### Films with (11-20) faces: ionisation energy, electron affinity and minimum direct gap

The table below lists 13 films with (11-20) faces with their ionisation energy, electron affinity and minimum direct gap, all calculated with HSEsol in VASP 6.6.1. All geometries come from an earlier relaxation with PBEsol.

```json
[
  {"crystal": "YCuSO(11-20)", "crystal structure": "R3m", "film": "11.4 Å", "ionisation energy (eV)": 4.7, "electron affinity (eV)": 2.144, "minimum direct gap (eV)": 2.591},
  {"crystal": "Al2CS(11-20)", "crystal structure": "R3m", "film": "3.4 Å", "ionisation energy (eV)": 5.3, "electron affinity (eV)": 2.714, "minimum direct gap (eV)": 2.625},
  {"crystal": "Si5Sn(11-20)", "crystal structure": "P3m1", "film": "4.0 Å, H-capped", "ionisation energy (eV)": 5.5, "electron affinity (eV)": 2.803, "minimum direct gap (eV)": 2.739},
  {"crystal": "SiGeSn2(11-20)", "crystal structure": "R3m", "film": "4.3 Å, H-capped", "ionisation energy (eV)": 5.4, "electron affinity (eV)": 2.990, "minimum direct gap (eV)": 2.561},
  {"crystal": "Mg3P2(11-20)", "crystal structure": "P-3m1", "film": "12.4 Å", "ionisation energy (eV)": 4.7, "electron affinity (eV)": 3.122, "minimum direct gap (eV)": 1.586},
  {"crystal": "CdPbTeSe(11-20)", "crystal structure": "R3m", "film": "6.4 Å", "ionisation energy (eV)": 5.4, "electron affinity (eV)": 3.176, "minimum direct gap (eV)": 2.436},
  {"crystal": "Al3InN4(11-20)", "crystal structure": "P3m1", "film": "8.0 Å", "ionisation energy (eV)": 6.1, "electron affinity (eV)": 3.606, "minimum direct gap (eV)": 2.509},
  {"crystal": "AlIn2Sb2As(11-20)", "crystal structure": "P3m1", "film": "8.9 Å", "ionisation energy (eV)": 5.3, "electron affinity (eV)": 3.835, "minimum direct gap (eV)": 1.527},
  {"crystal": "Cd2HgTe2Se(11-20)", "crystal structure": "P3m1", "film": "6.8 Å", "ionisation energy (eV)": 5.8, "electron affinity (eV)": 3.862, "minimum direct gap (eV)": 1.895},
  {"crystal": "AlGaInAs3(11-20)", "crystal structure": "P3m1", "film": "8.2 Å", "ionisation energy (eV)": 5.6, "electron affinity (eV)": 3.888, "minimum direct gap (eV)": 1.944},
  {"crystal": "CdHgTeSe(11-20)", "crystal structure": "R3m", "film": "8.9 Å", "ionisation energy (eV)": 5.8, "electron affinity (eV)": 4.107, "minimum direct gap (eV)": 1.682},
  {"crystal": "BiSb(11-20)", "crystal structure": "R3m", "film": "8.9 Å", "ionisation energy (eV)": 4.6, "electron affinity (eV)": 4.290, "minimum direct gap (eV)": 0.587},
  {"crystal": "CdO(11-20)", "crystal structure": "wurtzite", "film": "9.1 Å", "ionisation energy (eV)": 6.9, "electron affinity (eV)": 5.174, "minimum direct gap (eV)": 1.712}
]
```

The minimum direct gap and the electron affinity tend to move in opposite directions in this table. An exception to this is AlGaInAs3(11-20) compared with Mg3P2(11-20). Its minimum direct gap is larger (1.944 eV against 1.586 eV), and still its electron affinity (3.888 eV) is larger than that of Mg3P2(11-20) (3.122 eV). BiSb(11-20) sits at the low end with a minimum direct gap of 0.587 eV, and Si5Sn(11-20) at the high end with 2.739 eV.